Computed change in volume per atom and distance to the site's neighbours: point defects in crystals that contain tungsten

The change in volume per atom and distance to the site's neighbours of 19 point defects in crystals that contain tungsten in this table come from r2SCAN calculations in the unnamed code.

| crystal | crystal structure | defect | change in volume (%) | mean distance to neighbours (Å) |
|---|---|---|---|---|
| Zr3TiWC5 | R3m | 16.7% Hf | −0.45 | 2.30 |
| WMo2 | C2/m | 6.25% Pb | 1.76 | 2.83 |
| ZrWMo2Si4 | Pmm2 | Ag-doped, cell of 32 atoms | 0.24 | 2.58 |
| W2B | I4/mcm | Mo-doped, cell of 24 atoms | −0.05 | 2.76 |
| WSi2 | P6_222 | As-doped, cell of 27 atoms | 1.20 | 2.66 |
| WO3 | P6/mmm | Ag-doped, cell of 24 atoms | 0.97 | 1.99 |
| W | Pm-3n | Cr-doped, cell of 32 atoms | −0.86 | 2.78 |
| ThWB4 | Cmmm | Mn-doped, cell of 24 atoms | −0.59 | 2.45 |
| WB2 | P6_3/mmc | Mn-doped, cell of 48 atoms | −0.91 | 2.30 |
| HfWO5 | Pm | 10% N | 3.19 | 2.08 |
| Ta2W3Si8Ge2 | Fmm2 | 16.7% Ga | 0.04 | 2.67 |
| W3Si5Ge | Fmm2 | Al-doped, cell of 27 atoms | 0.55 | 2.66 |
| Hf2WMoO10 | Cm | Zr-doped, cell of 28 atoms | 0.15 | 2.13 |
| WMoN2 | Pmc2_1 | Sb-doped, cell of 32 atoms | 2.66 | 2.37 |
| WMoO6 | P4mm | 8.33% H | −0.56 | 1.75 |
| V3Al2WC2 | P3m1 | Mo-doped, cell of 32 atoms | 0.80 | 2.10 |
| W3Mo2 | Fmmm | 4.76% Nb | 0.29 | 2.76 |
| WMo7N8 | P-6m2 | 12.5% B | 1.50 | 2.22 |
| NbCrW2N4 | P3m1 | 4.17% S | 1.98 | 2.33 |

Of all crystals here, HfWO5 with 10% N has the largest change in volume per atom and Mn-doped WB2 the smallest. Sorting by the change in volume per atom leaves the distance to the site's neighbours without a clear pattern. 3 crystals here contain nitrogen. Their change in volume per atom averages 2.05 %, against 0.36 % for the others.